### Worked example: Debye temperature, elastic constant C33 and elastic constant C44 of crystals that contain phosphorus

The table below lists the Debye temperature, elastic constant C33 and elastic constant C44 of 10 crystals that contain phosphorus. All values were calculated with PBEsol in Quantum ESPRESSO 7.5.

```json
[
  {"crystal": "TiNbPC", "structure": "P4/mmm", "elastic Debye temperature (K)": 665.48, "C33 (GPa)": 483.97, "C44 (GPa)": 90},
  {"crystal": "YPO4", "structure": "I4_1/amd", "elastic Debye temperature (K)": 561.13, "C33 (GPa)": 365.81, "C44 (GPa)": 74},
  {"crystal": "AlB2SbP2", "structure": "I-4m2", "elastic Debye temperature (K)": 580.78, "C33 (GPa)": 215.41, "C44 (GPa)": 92},
  {"crystal": "Al4As3P", "structure": "R3m", "elastic Debye temperature (K)": 409.96, "C33 (GPa)": 147.10, "C44 (GPa)": 36},
  {"crystal": "AlGa2SbP2", "structure": "P3m1", "elastic Debye temperature (K)": 352.84, "C33 (GPa)": 141.85, "C44 (GPa)": 35},
  {"crystal": "Al2GaAsP2", "structure": "I-4m2", "elastic Debye temperature (K)": 437.43, "C33 (GPa)": 123.75, "C44 (GPa)": 58},
  {"crystal": "Ga4SbAs2P", "structure": "P-42m", "elastic Debye temperature (K)": 324.76, "C33 (GPa)": 106.67, "C44 (GPa)": 51},
  {"crystal": "SrRh2P2", "structure": "I4/mmm", "elastic Debye temperature (K)": 323.82, "C33 (GPa)": 96.09, "C44 (GPa)": 26},
  {"crystal": "In5As2P3", "structure": "I-4m2", "elastic Debye temperature (K)": 268.86, "C33 (GPa)": 87.42, "C44 (GPa)": 39},
  {"crystal": "SrRu2P2", "structure": "I4/mmm", "elastic Debye temperature (K)": 379.56, "C33 (GPa)": 76.04, "C44 (GPa)": 43}
]
```

When the crystals are compared in pairs, the one with the higher Debye temperature usually also has the higher elastic constant C33. An exception to this tendency is formed by SrRu2P2 and Ga4SbAs2P. The Debye temperature of SrRu2P2 is higher (379.56 K against 324.76 K), yet its elastic constant C33 (76.04 GPa) is lower than that of Ga4SbAs2P (106.67 GPa).

The highest Debye temperature in the table is found for TiNbPC (665.48 K), and the lowest Debye temperature for In5As2P3 (268.86 K). For the 4 crystals that contain arsenic, the Debye temperature averages 360.25 K. The remaining crystals average 477.27 K.